# Computed defect formation energy, maximum shift of a host atom and outward shift of the neighbours for a set of zinc vacancies in crystals that contain oxygen

The table below summarises the defect formation energy, maximum shift of a host atom and outward shift of the neighbours of 18 zinc vacancies in crystals that contain oxygen. All values were obtained from MACE-MPA-0 calculations performed in MACE.

```
crystal     crystal structure                                      defect  defect formation energy (eV)  max. shift of a host atom (Å)  mean outward shift of neighbours (Å)
ZnBeO2                  I-42d                Zn vacancy, cell of 31 atoms                          4.49                            0.1                                  0.14
MgZn4O5                   I-4                Zn vacancy, cell of 29 atoms                          4.49                            0.2                                  0.20
Zn4SiSnO8                 I-4                Zn vacancy, cell of 27 atoms                          5.39                            0.2                                  0.11
Zn5Cd2O7                  R3m  Zn vacancy (site 3 of 5), cell of 41 atoms                          4.93                            0.3                                  0.26
ScZnInO4                  R3m                Zn vacancy, cell of 27 atoms                          4.73                            0.2                                  0.21
InGaZnO4                  R3m                Zn vacancy, cell of 27 atoms                          5.53                            0.2                                  0.17
ZnCd3O4                 P-43m                Zn vacancy, cell of 31 atoms                          4.87                            0.5                                  0.49
ZnSb2O6              P4_2/mnm                Zn vacancy, cell of 35 atoms                          5.90                            0.1                                  0.01
Mg2Zn5O7                  R3m  Zn vacancy (site 3 of 5), cell of 41 atoms                          4.69                            0.3                                  0.20
Zn2SnO4                spinel                Zn vacancy, cell of 27 atoms                          5.02                            0.2                                  0.15
Zn4CdO5                   R3m  Zn vacancy (site 2 of 4), cell of 29 atoms                          4.99                            0.3                                  0.24
ZnAl2O4                spinel                Zn vacancy, cell of 27 atoms                          6.23                            0.1                                  0.08
Zn2Al3GaO8               R-3m                Zn vacancy, cell of 27 atoms                          6.13                            0.1                                  0.09
MgZnGe2O6                  R3                Zn vacancy, cell of 39 atoms                          4.51                            0.2                                  0.08
MgZn3O4                 Pm-3m                Zn vacancy, cell of 31 atoms                          2.80                            0.1                                  0.14
Mg3ZnO4                 Pm-3m                Zn vacancy, cell of 31 atoms                          3.03                            0.1                                  0.13
MgZn2O3                  Pmm2  Zn vacancy (site 1 of 3), cell of 23 atoms                          4.91                            0.3                                  0.18
Ti2ZnCdO6                  R3                Zn vacancy, cell of 39 atoms                          3.95                            0.2                                  0.15
```

In broad terms, the outward shift of the neighbours tends to be larger where the maximum shift of a host atom is larger. One exception is the Zn vacancy in MgZnGe2O6 relative to the Zn vacancy in ZnBeO2. The maximum shift of a host atom is 0.2 Å for the Zn vacancy in MgZnGe2O6 and 0.1 Å for the Zn vacancy in ZnBeO2, but the outward shift of the neighbours of the Zn vacancy in MgZnGe2O6, 0.08 Å, is smaller than the 0.14 Å of the Zn vacancy in ZnBeO2. A second counter-example is provided by the Zn vacancy in MgZn2O3 and the Zn vacancy in ScZnInO4, where the Zn vacancy in MgZn2O3 has the larger maximum shift of a host atom (0.3 Å and 0.2 Å, respectively) but its outward shift of the neighbours is smaller (0.18 Å and 0.21 Å, respectively). Across the table, the outward shift of the neighbours spans from 0.01 Å in the Zn vacancy in ZnSb2O6 up to 0.49 Å in the Zn vacancy in ZnCd3O4. Averaged over the 4 crystals that contain cadmium, the outward shift of the neighbours is 0.28 Å. For the other crystals the mean is 0.14 Å. Defect energies are given for neutral defects, taking the pure elements as the reservoirs for exchanged atoms.